We calculated the minimum direct gaps for 14 crystals that contain sulfur using r2SCAN in GPAW 26.7.0, and the results are gathered in the table. Structures were relaxed with PBEsol first, and the properties were then calculated on those fixed structures with a different method. The mean atomic mass column is derived from the formula and is not a computed property.

```
crystal    structure  minimum direct gap (eV)  mean atomic mass (u)
CdPbSeS          R3m                      1.3                   108
CdPbS2          R-3m                      1.5                    96
BaSn2PbS4       C2/m                      1.1                    89
Ag3SbS3          R3c                      1.2                    77
Ga2AgAuS4     P222_1                      0.9                    72
Zn4Se3S           Pm                      2.1                    66
CdZnS2           R3m                      1.9                    60
Zn3SeS2       P6_3mc                      2.2                    57
BaTiSO2         Pmm2                      1.8                    50
KYS2            R-3m                      3.4                    48
YAlS3           R-3c                      1.8                    42
RbLiS         P4/nmm                      3.6                    41
LiNbS2      P6_3/mmc                      1.8                    41
NaYSO           Pmm2                      2.5                    40
```

Crystals with a higher mean atomic mass tend to have a smaller minimum direct gap, though the trend has exceptions. A case that breaks the pattern is Zn3SeS2. Its mean atomic mass of 57 u is higher than the 41 u of LiNbS2, and yet its minimum direct gap, at 2.2 eV, is larger than the 1.8 eV of LiNbS2. For the 3 entries that contain lead, the minimum direct gap averages 1.3 eV. For all other entries the average is 2.1 eV.